For 8 films with (11-20) faces, the work function, surface energy, density of states near the Fermi level and mean nearest-neighbour distance were calculated with PBE, using the unnamed code. The results are given in the following table.

| crystal | crystal structure | film | work function (eV) | surface energy (J/m²) | DOS within 0.2 eV of the Fermi level (states/eV per atom) | mean nearest-neighbour distance (Å) |
|---|---|---|---|---|---|---|
| MoSiC2(11-20) | P3m1 | 4.7 Å | 4.51 | 1.9 | 0.48 | 1.87 |
| Si3SnC2(11-20) | P3m1 | 3.5 Å | 4.36 | 0.5 | 0.41 | 1.92 |
| Nb2WCN2(11-20) | P3m1 | 5.9 Å | 4.18 | 3.0 | 0.63 | 2.10 |
| HfWN2(11-20) | P-6m2 | 8.8 Å | 4.21 | 2.3 | 0.48 | 2.13 |
| WN(11-20) | WC type | 8.6 Å | 4.49 | 1.6 | 0.54 | 2.14 |
| ZrTaN2(11-20) | P-6m2 | 9.2 Å | 3.90 | 2.3 | 0.52 | 2.14 |
| NaCu4Sb2(11-20) | R-3m | 10.7 Å | 4.16 | 0.6 | 0.40 | 2.63 |
| SrAl2GaSi(11-20) | P-3m1 | 8.4 Å | 3.69 | 0.8 | 0.39 | 2.66 |

The density of states near the Fermi level and the surface energy tended to rise together: where the density of states near the Fermi level was higher, the surface energy was usually higher as well. A comparison of WN(11-20) and HfWN2(11-20) gave a contrary result: WN(11-20) had a higher density of states near the Fermi level (0.54 states/eV per atom, against 0.48 states/eV per atom for HfWN2(11-20)), but its surface energy was lower (1.6 J/m², against 2.3 J/m²). Another exception involved Si3SnC2(11-20) and SrAl2GaSi(11-20). Although Si3SnC2(11-20) had the higher density of states near the Fermi level, at 0.41 states/eV per atom against 0.39 states/eV per atom for SrAl2GaSi(11-20), its surface energy of 0.5 J/m² was lower than the 0.8 J/m² found for SrAl2GaSi(11-20).